## Computed density and volume per atom for a set of crystals of space group Pmn2_1

For 10 crystals of space group Pmn2_1, the table gives the density and volume per atom as calculated with PBEsol. The calculations were run in GPAW 26.7.0. Unlike the other columns, the mean atomic mass needs no calculation, since it is fixed by the formula alone.

```
crystal     mean atomic mass (u)  density (g/cm³)  volume per atom (Å³)
TiTaCo2Si2                    67              8.7                12.847
CoPtSi2                       78              9.7                13.251
ZrWO5                         51              5.9                14.241
CoAuSiGe                      89             10.1                14.631
Nb2AsP                        73              7.4                16.319
ScTaAl2                       70              6.3                18.356
Ag3PS4                        60              4.8                20.690
LaLu2ScS6                     73              5.5                22.044
Ag3PSe4                       84              6.0                23.277
MoSnS5                        54              3.3                26.910
```

The two ends of the volume per atom column are MoSnS5, whose value of 26.910 Å³ is the largest, and TiTaCo2Si2, whose value of 12.847 Å³ is the smallest. In this table, a larger volume per atom mostly goes along with a lower density.

This does not hold for CoAuSiGe and TiTaCo2Si2. Although CoAuSiGe has the larger volume per atom of the two (14.631 Å³ against 12.847 Å³), its density is higher, at 10.1 g/cm³ against 8.7 g/cm³. The atoms of CoAuSiGe take up more room than those of TiTaCo2Si2, yet CoAuSiGe is denser. The reason is the mean atomic mass, which is 89 u for CoAuSiGe and 67 u for TiTaCo2Si2. Since density is this mass divided by the volume per atom, the heavier atoms outweigh the larger volume. If only the 3 crystals that contain sulfur are considered, the mean volume per atom is 23.215 Å³. The remaining crystals give a mean of 16.132 Å³.

Whether each of these crystals can be made is not something these calculations show, and some exist only on paper.